Calculated densities of states near the Fermi level of crystals of space group R-3m that contain carbon

The table below lists the densities of states near the Fermi level of 10 crystals of space group R-3m that contain carbon, as calculated with r2SCAN+rVV10 in VASP. All structures were relaxed beforehand with r2SCAN, and these geometries were kept for the present calculations. Mean atomic masses were derived from the formulas and are not outputs of the calculations.

| crystal | mean atomic mass (u) | DOS within 0.2 eV of the Fermi level (states/eV per atom) |
|---|---|---|
| TiMoC2 | 42 | 0.316 |
| Hf4CN3 | 96 | 0.259 |
| Zr3Hf2C5 | 69 | 0.128 |
| SnC | 65 | 0.097 |
| Ta4MoC5 | 88 | 0.350 |
| Ta4NbC5 | 88 | 0.334 |
| LiMoC2 | 32 | 0.333 |
| Y2C | 63 | 0.774 |
| Hf5C4N | 95 | 0.136 |
| Ta4WC5 | 97 | 0.333 |

Of the crystals listed, Y2C has the highest density of states near the Fermi level, 0.774 states/eV per atom, and SnC has the lowest density of states near the Fermi level, 0.097 states/eV per atom. No clear relation between density of states near the Fermi level and mean atomic mass is apparent in this table. The density of states near the Fermi level hardly distinguishes Ta4NbC5 from LiMoC2, at 0.334 states/eV per atom and 0.333 states/eV per atom, whereas their mean atomic masses differ markedly, 88 u against 32 u. Separating the 3 crystals that contain hafnium from the others gives mean densities of states near the Fermi level of 0.174 states/eV per atom and 0.362 states/eV per atom, respectively.